For 8 crystals of four elements, the transverse speed of sound and volume per atom were calculated with PBEsol using the unnamed plane-wave code, and the results are collected in the table below.

| crystal | structure | transverse speed of sound (km/s) | volume per atom (Å³) |
|---|---|---|---|
| Cs12Br5Cl3O2 | R32 | 1.3 | 39.927 |
| AlAgTeSe | I2_12_12_1 | 1.8 | 26.875 |
| Al2CuAsTe2 | I-4m2 | 2.4 | 25.438 |
| ZnAl4As4Se | R3m | 3.0 | 22.759 |
| CuAuPdSn2 | P3m1 | 1.2 | 18.666 |
| HfNbSiC | P4/mmm | 3.5 | 14.576 |
| Al3NiIrRu | P4mm | 3.6 | 12.778 |
| HfTa2CN2 | P3m1 | 3.4 | 10.970 |

The volume per atom and the transverse speed of sound broadly move in opposite directions: entries whose volume per atom is larger mostly have a transverse speed of sound that is lower. One departure from the trend involves AlAgTeSe and CuAuPdSn2. The volume per atom is 26.875 Å³ for AlAgTeSe and 18.666 Å³ for CuAuPdSn2, whereas the transverse speed of sound is 1.8 km/s and 1.2 km/s respectively, so the transverse speed of sound of AlAgTeSe is higher despite its larger volume per atom. The volume per atom ranges from 10.970 Å³ for HfTa2CN2 up to 39.927 Å³ for Cs12Br5Cl3O2.

Calculations of this kind do not show whether all of these crystals can be made, and some exist only on paper.